Calculated values of band gaps: crystals of four elements

This entry collects band gaps for 6 crystals of four elements. The values come from DD-RSH-CAM calculations carried out in the unnamed code. The geometries come from an earlier relaxation with r2SCAN. The mean atomic mass column is derived from the formula, not from the calculations.

| crystal | mean atomic mass (u) | band gap (eV) |
|---|---|---|
| Zn3Be3Te4Se2 (P1) | 74 | 3.04 |
| Ba2TaAsO6 (Fm-3m) | 63 | 3.92 |
| Mg2GaAgS4 (I-42m) | 44 | 4.02 |
| Ca2AuBrO2 (R-3m) | 65 | 5.02 |
| Ba2ScTaO6 (Fm-3m) | 60 | 5.94 |
| SrCa3Nb2O9 (P-3m1) | 36 | 5.95 |

Where the band gap is larger, the mean atomic mass is usually lower, although the relation is not strict. Ca2AuBrO2 and Ba2TaAsO6 run against this trend. The band gap of Ca2AuBrO2 is larger (5.02 eV versus 3.92 eV), while its mean atomic mass is higher (65 u versus 63 u).

Ba2ScTaO6 and SrCa3Nb2O9 are well matched in band gap (5.94 eV, 5.95 eV) yet far apart in mean atomic mass (60 u, 36 u). In terms of band gap, SrCa3Nb2O9 comes top with 5.95 eV and Zn3Be3Te4Se2 bottom with 3.04 eV.